The formation energy, band gap on the k-point mesh and maximum atomic spin moment given here for 16 crystals of space group C2/m that contain fluorine are results of PBE+U calculations run in VASP. A gap below 0.1 eV counts as zero.

| crystal | formation energy (eV/atom) | gap on the k-point mesh (eV) | max. spin moment of an atom (μB) |
|---|---|---|---|
| Ni4Pb2O9F2 | -1.030 | 0.0 | 1.5 |
| CsCrCoF6 | -2.893 | 2.6 | 2.9 |
| NiSnOF5 | -2.175 | 0.4 | 1.9 |
| Cs2LiNi3F12 | -2.383 | 1.1 | 1.1 |
| Rb2MgFe3F12 | -2.970 | 0.0 | 4.4 |
| KNaNiF5 | -2.502 | 2.4 | 2.3 |
| Ba2Ca2MnF10 | -3.903 | 4.5 | 4.7 |
| Tl2CoAgF6 | -1.980 | 0.0 | 2.5 |
| Rb2NaCo3F12 | -2.567 | 1.9 | 3.3 |
| Na3V2Ag2F13 | -2.660 | 0.7 | 1.0 |
| Sr2Mg2MnF10 | -3.774 | 4.5 | 4.7 |
| NaZr2CoF11 | -3.652 | 3.5 | 2.8 |
| Na2Zr2MnF14 | -3.404 | 0.0 | 3.5 |
| Zr2CoCu2F14 | -3.096 | 0.4 | 2.8 |
| Ti4Ni2O9F2 | -2.936 | 2.5 | 1.8 |
| LiZr2MnF11 | -3.786 | 4.2 | 4.7 |

In general, the maximum atomic spin moment is smaller where the formation energy is higher. Compared with Na3V2Ag2F13, Tl2CoAgF6 goes against the tendency. Its formation energy is higher (-1.980 eV/atom against -2.660 eV/atom), but its maximum atomic spin moment is larger (2.5 μB against 1.0 μB). With a formation energy of -2.970 eV/atom, Rb2MgFe3F12 is close to Ti4Ni2O9F2 at -2.936 eV/atom. The maximum atomic spin moment of Rb2MgFe3F12, 4.4 μB, differs clearly from the 1.8 μB of Ti4Ni2O9F2. For the 4 crystals that contain manganese, the mean formation energy is -3.717 eV/atom, against -2.570 eV/atom for the rest.